The table lists defect formation energy, outward shift of the neighbours and maximum shift of a host atom for 10 palladium vacancies. I calculated all values with PET-MAD-S 1.6 in UPET.

| crystal | crystal structure | defect | defect formation energy (eV) | mean outward shift of neighbours (Å) | max. shift of a host atom (Å) |
|---|---|---|---|---|---|
| NbPd2MoSi2 | Pmn2_1 | Pd vacancy (site 1 of 2), cell of 23 atoms | 1.6 | −0.13 | 0.209 |
| Pd2Te3 | R-3 | Pd vacancy (8-fold site), cell of 39 atoms | 0.5 | −0.05 | 0.125 |
| Pd | fcc | Pd vacancy, cell of 26 atoms | 1.6 | −0.05 | 0.045 |
| Pd4Pt | R-3m | Pd vacancy (next to 12 Pd), cell of 34 atoms | 1.5 | −0.04 | 0.056 |
| Pd5GeSn | P4/mmm | Pd vacancy (12-fold site), cell of 27 atoms | 1.0 | −0.03 | 0.038 |
| LaScPd6 | P4/mmm | Pd vacancy (next to 8 Pd and 4 Sc), cell of 31 atoms | 2.0 | −0.03 | 0.044 |
| Al3Pd2 | P-3m1 | Pd vacancy, cell of 29 atoms | 0.8 | −0.03 | 0.082 |
| PdSe | NiAs type | Pd vacancy, cell of 35 atoms | −0.4 | −0.01 | 0.080 |
| Mg4Pd3 | R-3 | Pd vacancy, cell of 27 atoms | 0.2 | 0.00 | 0.203 |
| Li2AlPd | F-43m | Pd vacancy, cell of 31 atoms | 2.4 | 0.01 | 0.133 |

The defect formation energy does not track the maximum shift of a host atom here, as far as I can see. The maximum shift of a host atom is largest for the Pd vacancy in NbPd2MoSi2, with 0.209 Å, and smallest for the Pd vacancy in Pd5GeSn, with 0.038 Å. The energies assume neutral defects. Atoms added or removed come from or go to the pure elements.